# Calculated exciton binding energies for crystals of four elements

For 8 crystals of four elements, the exciton binding energies given below were calculated with G0W0+BSE using VASP. A relaxation with r2SCAN preceded these calculations and fixed the structures. Only the mean atomic mass is taken from the formula. The other values are calculated.

| crystal | mean atomic mass (u) | binding energy of the lowest direct exciton (eV) |
|---|---|---|
| ZrTiSi2O8 (Immm) | 26.9 | 0.47 |
| BaCaTi2O6 (P4/mmm) | 36.9 | 0.50 |
| BaSrZr2O6 (I-42m) | 50.3 | 0.50 |
| BaCaZr2O6 (P4/mmm) | 45.6 | 0.60 |
| BaCaHf2O6 (P4/mmm) | 63.0 | 0.61 |
| SrCaZr2O6 (P4/mmm) | 40.6 | 0.62 |
| Ba2HfTiO6 (P4mm) | 59.7 | 0.66 |
| Ba2TiSnO6 (Fm-3m) | 53.7 | 0.98 |

Ba2TiSnO6 has the largest exciton binding energy in the table, 0.98 eV, and ZrTiSi2O8 the smallest, 0.47 eV. The exciton binding energy and the mean atomic mass tend to rise together: a larger exciton binding energy usually means a higher mean atomic mass. SrCaZr2O6 and BaSrZr2O6 go against this tendency: SrCaZr2O6 has the larger exciton binding energy (0.62 eV against 0.50 eV), yet its mean atomic mass, 40.6 u, is lower than that of BaSrZr2O6, 50.3 u.

Not all of these crystals have been made, and calculations like these cannot show whether they can be.